**Point defects in crystals that contain nitrogen compared by outward shift of the neighbours, maximum shift of a host atom and density of states near the Fermi level**

The table lists outward shift of the neighbours, maximum shift of a host atom and density of states near the Fermi level for 6 point defects in crystals that contain nitrogen, calculated with PBE in the unnamed code.

```
crystal    crystal structure                                                                                defect  mean outward shift of neighbours (Å)  max. shift of a host atom (Å)  DOS within 0.4 eV of the Fermi level (states/eV per atom)
TaNbN                 P4/nmm                                                          Ta vacancy, cell of 23 atoms                                 0.039                           0.20                                                      0.668
MoN                   P6_3mc                                            Mo vacancy (site 1 of 2), cell of 31 atoms                                 0.001                           0.13                                                      0.439
TiNb3C2N2              P-6m2                                                           N vacancy, cell of 31 atoms                                 0.033                           0.15                                                      0.432
Zr3TiN4               P4/mmm  Zr vacancy (site 2 of 2), +0.75% biaxial strain in the (001) plane, cell of 31 atoms                                 0.050                           0.20                                                      0.310
Ti3CN2                 P-3m1                                            Ti vacancy (next to 6 N), cell of 23 atoms                                 0.080                           0.08                                                      0.252
Hf5N5O2                 C2/m                                             N vacancy (site 2 of 3), cell of 35 atoms                                 0.093                           0.12                                                      0.140
```

Crystals with a larger outward shift of the neighbours mostly have a lower density of states near the Fermi level. The tendency does not hold for the Ta vacancy in TaNbN and the Mo vacancy in MoN. The outward shift of the neighbours of the Ta vacancy in TaNbN is larger, at 0.039 Å against 0.001 Å, but its density of states near the Fermi level is higher: 0.668 states/eV per atom against 0.439 states/eV per atom.